Computed net spin moment per atom, density of states near the Fermi level and work function for films that contain manganese

The table that follows gathers 8 films that contain manganese together with their net spin moment per atom, density of states near the Fermi level and work function. The values are not measured but calculated, with BLYP as implemented in SIESTA. The atomic positions and cell shapes are those obtained by an earlier relaxation with PBEsol.

| crystal | crystal structure | film | net moment per atom (μB) | DOS within 0.2 eV of the Fermi level (states/eV per atom) | work function (eV) |
|---|---|---|---|---|---|
| MnCoNiPd(110) | Pmm2 | 8.5 Å | 1.60 | 0.9 | 4.19 |
| V2MnFe(110) | P4/mmm | 8.0 Å | 0.08 | 0.9 | 3.93 |
| MnCoSi(100) | Pnma | 8.4 Å | 1.25 | 0.8 | 3.32 |
| MnFe6(100) | C2/m | 13.1 Å | 2.09 | 1.1 | 3.65 |
| MnFe3NiPt(110) | P4mm | 3.6 Å | 2.27 | 1.1 | 4.08 |
| MnSi(001) | P2_13 | 8.9 Å | 0.76 | 0.5 | 3.72 |
| MnTe2(001) | Pa-3 | 12.6 Å | 0.70 | 0.9 | 4.07 |
| Mn2CoNi(110) | P4/mmm | 6.1 Å | 2.03 | 1.1 | 4.11 |

The net spin moment per atom ranges from 0.08 μB for V2MnFe(110) to 2.27 μB for MnFe3NiPt(110). On the whole, crystals with a larger net spin moment per atom also have a higher density of states near the Fermi level, although the rule is not without exceptions. A counterexample: MnCoSi(100) (net spin moment per atom 1.25 μB, density of states near the Fermi level 0.8 states/eV per atom) and V2MnFe(110) (net spin moment per atom 0.08 μB, density of states near the Fermi level 0.9 states/eV per atom). The net spin moment per atom of MnCoSi(100) is larger, yet its density of states near the Fermi level is lower. Averaged over the 3 crystals that contain nickel, the net spin moment per atom is 1.97 μB. For the remaining crystals the mean is 0.98 μB.